A computational survey of mean nearest-neighbour distance and density in crystals of space group P-3m1

The mean nearest-neighbour distance and density of 14 crystals of space group P-3m1 were determined by AM05 calculations in SIESTA and are presented below. The mean atomic mass is not a computed quantity but follows directly from the chemical formula.

```
crystal,mean nearest-neighbour distance (Å),mean atomic mass (u),density (g/cm³)
NiRu2,2.59,86.9,11.5
BaSr2Hf3O9,2.22,66.1,7.8
RbNaSeO4,1.97,35.9,3.5
BaSr2Ti3O9,2.12,40.0,5.5
LiIn2Cu3,2.51,71.2,6.6
Sc2AlN3,2.16,26.5,4.3
Zn3Te2Se,2.73,88.4,7.0
Cu3Pt2,2.46,116.2,13.1
BaMg2Sb2,3.02,85.9,4.5
InAg,2.92,111.3,8.9
CsNaSeO4,2.01,42.7,3.8
W2MoS9,2.32,62.7,4.2
BaSr2Zr3O9,2.24,48.7,5.6
La2O3,2.43,65.2,6.7
```

The density ranges from 3.5 g/cm³ for RbNaSeO4 to 13.1 g/cm³ for Cu3Pt2. In general, the density is higher where the mean atomic mass is higher, although the relation is not strict.

This tendency is not without exceptions. Although BaMg2Sb2 has the higher mean atomic mass (85.9 u against 65.2 u for La2O3), its density of 4.5 g/cm³ is lower than that of La2O3, 6.7 g/cm³. The lower density of BaMg2Sb2 relative to La2O3, despite its heavier atoms, follows from the volume per atom: 31.99 Å³ for BaMg2Sb2 against 16.18 Å³ for La2O3. Although NiRu2 and Zn3Te2Se have nearly the same mean atomic mass (86.9 u and 88.4 u), their density differs clearly, at 11.5 g/cm³ and 7.0 g/cm³. It should be borne in mind that such calculations do not indicate whether every crystal listed can be made. Some are known only on paper.